The table below lists the band gap and effective hole mass of 7 sheets that contain hafnium, as calculated with GLLB-SC in GPAW 26.7.0. Prior to these calculations, all structures were relaxed with PBE+D3(BJ).

```
crystal,form,band gap (eV),hole mass (mₑ)
ZrHfSe4,2 layers,0.986,0.22
HfSe2,3 layers,1.056,0.22
Hf3SeS5,2 layers,1.791,0.28
HfS2,5 layers,2.014,3.79
HfS3,single layer,2.042,0.52
ZrHf3S8,single layer,2.285,0.30
HfNCl,2 layers,3.811,0.41
```

HfNCl stands at the upper end of the range, with a band gap of 3.811 eV, and ZrHfSe4 at the lower end, with 0.986 eV. As a rule, though with some exceptions, the crystals with a larger band gap are also those with a larger effective hole mass. ZrHf3S8 departs from this trend. Its band gap is larger than that of HfS2 (2.285 eV against 2.014 eV), yet its effective hole mass is smaller (0.30 mₑ against 3.79 mₑ). Although the band gap of HfS2 (2.014 eV) is close to that of HfS3 (2.042 eV), their effective hole mass differs markedly: 3.79 mₑ against 0.52 mₑ. Of the crystals in the table, 3 contain selenium. Their mean band gap is 1.278 eV, while that of the remaining crystals is 2.538 eV.